# Calculated density and formation energy for crystals that contain calcium

The table lists the density and formation energy of 10 crystals that contain calcium, calculated with PBEsol in CP2K. Unlike the other columns, the mean atomic mass is not calculated but taken from the formula.

```json
[
  {"crystal": "CaB2C2 (I4/mcm)", "density (g/cm³)": 2.718, "mean atomic mass (u)": 17, "formation energy (eV/atom)": -0.352},
  {"crystal": "CaCu2Si2 (I4/mmm)", "density (g/cm³)": 4.666, "mean atomic mass (u)": 45, "formation energy (eV/atom)": -0.444},
  {"crystal": "SrCaZr2O6 (P4/mmm)", "density (g/cm³)": 4.770, "mean atomic mass (u)": 41, "formation energy (eV/atom)": -3.279},
  {"crystal": "CaGa2 (cubic Laves)", "density (g/cm³)": 4.947, "mean atomic mass (u)": 60, "formation energy (eV/atom)": -0.466},
  {"crystal": "Ca2ZrTaO6 (P4/mmm)", "density (g/cm³)": 5.627, "mean atomic mass (u)": 45, "formation energy (eV/atom)": -3.081},
  {"crystal": "CaIn2 (cubic Laves)", "density (g/cm³)": 5.636, "mean atomic mass (u)": 90, "formation energy (eV/atom)": -0.403},
  {"crystal": "CaMgRh4O8 (F-43m)", "density (g/cm³)": 6.009, "mean atomic mass (u)": 43, "formation energy (eV/atom)": -1.325},
  {"crystal": "CaBiO3 (P2_1/c)", "density (g/cm³)": 6.663, "mean atomic mass (u)": 59, "formation energy (eV/atom)": -1.879},
  {"crystal": "CaAuP (half-Heusler)", "density (g/cm³)": 6.882, "mean atomic mass (u)": 89, "formation energy (eV/atom)": -0.654},
  {"crystal": "CaAuGe (P-62m)", "density (g/cm³)": 8.303, "mean atomic mass (u)": 103, "formation energy (eV/atom)": -0.619}
]
```

A higher density mostly goes with a higher mean atomic mass in this table. Compare CaMgRh4O8 with CaGa2. The density of CaMgRh4O8 is higher (6.009 g/cm³ against 4.947 g/cm³), while its mean atomic mass is lower (43 u against 60 u).

Density is mean atomic mass over volume per atom. So even though CaGa2 has heavier atoms than CaMgRh4O8, their larger volume, 20.087 Å³ per atom against 11.921 Å³, makes it the less dense of the two. At the top of the range of density is CaAuGe with 8.303 g/cm³. At the bottom is CaB2C2 with 2.718 g/cm³.